Young's modulus and elastic constant C44 of crystals of four elements

Calculations with MACE-MPA-0 in MACE gave Young's modulus and elastic constant C44 for 11 crystals of four elements, as tabulated below.

```
crystal      structure  Young's modulus (GPa)  C44 (GPa)
Rb4AuRhC4        P-3m1                   38.4       4.81
AlGa2In3Sb6       P3m1                   53.8      17.70
CrCoCuPb         F-43m                   54.9      57.10
Mg2InCuS4        I-42m                   59.0      31.26
Na2NbBiO6           R3                   82.1      22.72
ZnGaCuIr         I-4m2                  136.2      65.08
Ti2V2SiGe         P4mm                  180.9      91.84
Mg2ZrSiO6           R3                  215.9      76.78
TiAl2RuW          I4mm                  234.2     102.08
ZrTi3TaN5         I4mm                  315.5      89.92
HfNb3C2N2        P-6m2                  356.7     129.40
```

In most pairs of crystals, the one with the higher Young's modulus also has the higher elastic constant C44. Na2NbBiO6 and CrCoCuPb run against this tendency. Na2NbBiO6 has the higher Young's modulus, 82.1 GPa against 54.9 GPa, yet its elastic constant C44 is lower: 22.72 GPa against 57.10 GPa. Elastic constant C44 is highest for HfNb3C2N2 (129.40 GPa) and lowest for Rb4AuRhC4 (4.81 GPa). Mean elastic constant C44 is 94.61 GPa for the 3 crystals that contain titanium and 50.61 GPa for the rest.